### Table of defect formation energy and outward shift of the neighbours for point defects in crystals that contain tellurium

The table below lists 17 point defects in crystals that contain tellurium with their defect formation energy and outward shift of the neighbours, all calculated with PBE+D3(BJ) in the unnamed code.

| crystal | crystal structure | defect | defect formation energy (eV) | mean outward shift of neighbours (Å) |
|---|---|---|---|---|
| WMoTe4 | P2_1/m | Mo vacancy, cell of 23 atoms | 2.2 | 0.01 |
| ZrHfTe2S2 | P3m1 | Hf vacancy, cell of 23 atoms | 4.7 | -0.06 |
| V2TeSeS2 | P3m1 | V vacancy (next to 6 S), cell of 35 atoms | 4.7 | -0.01 |
| Bi4Te3S3 | C2/m | Bi vacancy (site 1 of 2), cell of 29 atoms | 2.4 | 0.02 |
| Bi4Te3Se3 | Pm | Bi vacancy (site 3 of 8), cell of 39 atoms | 2.7 | -0.01 |
| BiSb3Te5Se | R3m | Se-on-Sb antisite (site 2 of 3), cell of 30 atoms | 1.3 | 0.00 |
| Sb4Te3Se3 | C2/m | Sb-on-Te antisite (3-fold site), cell of 30 atoms | 0.6 | -0.11 |
| W2Mo2Te7Se | Pm | Mo vacancy (next to 6 Te and 2 W), cell of 23 atoms | 2.3 | 0.03 |
| In2TeSe | Cm | Te-on-Se antisite (site 4 of 4), cell of 32 atoms | 0.4 | 0.09 |
| Mo4Te3Se4S | P3m1 | S vacancy, cell of 47 atoms | 3.7 | -0.01 |
| Hf3TeSe4S | P3m1 | Se-on-S antisite, cell of 36 atoms | 0.5 | 0.03 |
| MoTe2 | P2_1/m | Te vacancy (site 1 of 4), cell of 23 atoms | 2.7 | -0.05 |
| Hf2TeSe2S | Pm | S-on-Te antisite, cell of 24 atoms | -1.3 | -0.06 |
| Bi2Te3 | R-3m | Te vacancy (3-fold site), cell of 34 atoms | 1.7 | -0.17 |
| Pd2Te2SeS | P3m1 | Se-on-Pd antisite (next to 6 Te), cell of 36 atoms | 1.2 | 0.15 |
| Bi4Te2Se | R-3m | Bi-on-Te antisite, cell of 28 atoms | 0.6 | -0.06 |
| VGaTe4 | P2/m | Ga-on-Te antisite (next to 1 Ga and 2 V), cell of 24 atoms | 0.9 | 0.12 |

In this table there is no clear relation between the outward shift of the neighbours and the defect formation energy.